The table lists the density of states near the Fermi level, density and mean nearest-neighbour distance of 16 crystals that contain cobalt. All values were calculated with PBEsol in Quantum ESPRESSO 7.5.

```json
[
  {"crystal": "Al4CoNi3", "structure": "Pmmm", "DOS within 0.2 eV of the Fermi level (states/eV per atom)": 0.5, "density (g/cm³)": 6.1, "mean nearest-neighbour distance (Å)": 2.46},
  {"crystal": "Cd2Co3O5", "structure": "I-4m2", "DOS within 0.2 eV of the Fermi level (states/eV per atom)": 0.6, "density (g/cm³)": 6.2, "mean nearest-neighbour distance (Å)": 2.00},
  {"crystal": "CoPtSi4", "structure": "R-3m", "DOS within 0.2 eV of the Fermi level (states/eV per atom)": 0.2, "density (g/cm³)": 7.2, "mean nearest-neighbour distance (Å)": 2.32},
  {"crystal": "MnCoB2", "structure": "P2_1/m", "DOS within 0.2 eV of the Fermi level (states/eV per atom)": 0.6, "density (g/cm³)": 7.2, "mean nearest-neighbour distance (Å)": 1.95},
  {"crystal": "V6CoNi", "structure": "Pm-3", "DOS within 0.2 eV of the Fermi level (states/eV per atom)": 1.1, "density (g/cm³)": 7.2, "mean nearest-neighbour distance (Å)": 2.36},
  {"crystal": "CoB", "structure": "CsCl type", "DOS within 0.2 eV of the Fermi level (states/eV per atom)": 0.4, "density (g/cm³)": 7.8, "mean nearest-neighbour distance (Å)": 2.13},
  {"crystal": "CoNiSbAs", "structure": "P3m1", "DOS within 0.2 eV of the Fermi level (states/eV per atom)": 0.6, "density (g/cm³)": 8.6, "mean nearest-neighbour distance (Å)": 2.43},
  {"crystal": "Al6CoIr3", "structure": "P3m1", "DOS within 0.2 eV of the Fermi level (states/eV per atom)": 0.6, "density (g/cm³)": 8.9, "mean nearest-neighbour distance (Å)": 2.48},
  {"crystal": "NbGaCo2", "structure": "P4/mmm", "DOS within 0.2 eV of the Fermi level (states/eV per atom)": 0.7, "density (g/cm³)": 9.3, "mean nearest-neighbour distance (Å)": 2.50},
  {"crystal": "CoNiCu2", "structure": "P4mm", "DOS within 0.2 eV of the Fermi level (states/eV per atom)": 0.7, "density (g/cm³)": 9.4, "mean nearest-neighbour distance (Å)": 2.44},
  {"crystal": "Al4CoNiPt2", "structure": "Cmmm", "DOS within 0.2 eV of the Fermi level (states/eV per atom)": 0.5, "density (g/cm³)": 9.9, "mean nearest-neighbour distance (Å)": 2.52},
  {"crystal": "Co3Pd", "structure": "Fm-3m", "DOS within 0.2 eV of the Fermi level (states/eV per atom)": 1.1, "density (g/cm³)": 10.0, "mean nearest-neighbour distance (Å)": 2.48},
  {"crystal": "TiAlCoIr", "structure": "P4mm", "DOS within 0.2 eV of the Fermi level (states/eV per atom)": 0.6, "density (g/cm³)": 10.4, "mean nearest-neighbour distance (Å)": 2.54},
  {"crystal": "MnCo2Pb", "structure": "Heusler", "DOS within 0.2 eV of the Fermi level (states/eV per atom)": 0.4, "density (g/cm³)": 11.7, "mean nearest-neighbour distance (Å)": 2.60},
  {"crystal": "Fe2CoNi3Pt2", "structure": "Pmm2", "DOS within 0.2 eV of the Fermi level (states/eV per atom)": 0.6, "density (g/cm³)": 12.8, "mean nearest-neighbour distance (Å)": 2.49},
  {"crystal": "Co2AgIr", "structure": "Pmmm", "DOS within 0.2 eV of the Fermi level (states/eV per atom)": 1.3, "density (g/cm³)": 13.3, "mean nearest-neighbour distance (Å)": 2.50}
]
```

MnCo2Pb has the largest mean nearest-neighbour distance of the table, 2.60 Å. MnCoB2 has the smallest, 1.95 Å. Crystals with a larger mean nearest-neighbour distance mostly have a higher density as well.

Compare Al4CoNi3 with CoB. Al4CoNi3 has the larger mean nearest-neighbour distance of the two, 2.46 Å against 2.13 Å. Its density is still lower, 6.1 g/cm³ against 7.8 g/cm³. This pair is an exception. The mean nearest-neighbour distance is almost equal for Al6CoIr3 and Co2AgIr, at 2.48 Å and 2.50 Å. The density is not. It is 8.9 g/cm³ for Al6CoIr3 and 13.3 g/cm³ for Co2AgIr. Whether all of these crystals can be made is not settled by calculations of this kind. Some are known only on paper.